# Results for films with (10-10) faces: work function and surface energy

The work function and surface energy of 12 films with (10-10) faces were computed with PBE. VASP was used for all runs, and the table shows the results.

| crystal | crystal structure | film | work function (eV) | surface energy (J/m²) |
|---|---|---|---|---|
| InCuO2(10-10) | R-3m | 6.8 Å | 5.619 | 1.20 |
| NiAgSn2(10-10) | P-3m1 | 7.2 Å | 4.075 | 0.80 |
| Cu(10-10) | P6_3/mmc | 8.9 Å | 4.614 | 1.35 |
| ZrTaB2(10-10) | R-3m | 3.9 Å | 3.845 | 2.75 |
| Co(10-10) | P6_3/mmc | 8.6 Å | 4.794 | 2.27 |
| Ti2O(10-10) | CdI2 type | 5.2 Å | 3.544 | 2.50 |
| Mg5Ge(10-10) | R32 | 6.3 Å | 3.709 | 0.64 |
| Mg5Au(10-10) | R32 | 9.3 Å | 3.538 | 0.65 |
| Pd2Si(10-10) | P-62m | 11.3 Å | 4.713 | 1.38 |
| Ti3Ta3Cu2Ru4(10-10) | P-3m1 | 11.4 Å | 3.909 | 2.31 |
| GaSe(10-10) | NiAs type | 9.8 Å | 4.794 | 0.26 |
| Al3Pt2(10-10) | P-3m1 | 3.7 Å | 4.566 | 1.85 |

InCuO2(10-10) has the largest work function in the table, 5.619 eV. Mg5Au(10-10) has the smallest, 3.538 eV. The data give no clear trend between the surface energy and the work function.